**A comparison of volume per atom, formation energy and band gap for crystals that contain iodine**

In the following table I have gathered the volume per atom, formation energy and band gap of 13 crystals that contain iodine, which were obtained from r2SCAN calculations carried out in VASP.

| crystal | structure | volume per atom (Å³) | formation energy (eV/atom) | band gap (eV) |
|---|---|---|---|---|
| Cs2LiLaI6 | Fm-3m | 45.7 | −1.864 | 3.5 |
| Na2AgI3 | P-3m1 | 31.8 | −1.187 | 3.1 |
| Cs3Sb2I9 | P-3m1 | 47.3 | −1.192 | 1.6 |
| CsVI3 | P6_3/mmc | 40.6 | −1.392 | 1.6 |
| K2PtI3Br | Amm2 | 40.1 | −1.233 | 1.4 |
| Cs3SnPb2I9 | P-3m1 | 50.0 | −1.275 | 1.3 |
| CsCdIBr2 | P4/mmm | 37.0 | −1.467 | 0.9 |
| CsNaPdI2Br4 | I-4m2 | 34.8 | −1.088 | 0.6 |
| Ag2PtI3Br | Amm2 | 31.2 | −0.276 | 0.5 |
| Cs2AuBiI6 | P4/mmm | 45.1 | −1.014 | 0.0 |
| Pd2Sb2PI | P2_1 | 22.5 | −0.222 | 0.0 |
| MgCoPI | Pmm2 | 25.8 | −0.356 | 0.0 |
| Cs2InAuI6 | P4/mmm | 42.0 | −1.099 | 0.0 |

A useful comparison is between Na2AgI3 and Cs3Sb2I9: their formation energy is very similar at −1.187 eV/atom and −1.192 eV/atom, while their band gap is clearly different at 3.1 eV and 1.6 eV. There is a tendency in the table for a higher formation energy to go together with a smaller band gap, even if not every crystal fits it. One exception can be seen when comparing Na2AgI3 with CsCdIBr2. Although Na2AgI3 has the higher formation energy (−1.187 eV/atom against −1.467 eV/atom), its band gap of 3.1 eV is larger than that of CsCdIBr2, which is 0.9 eV.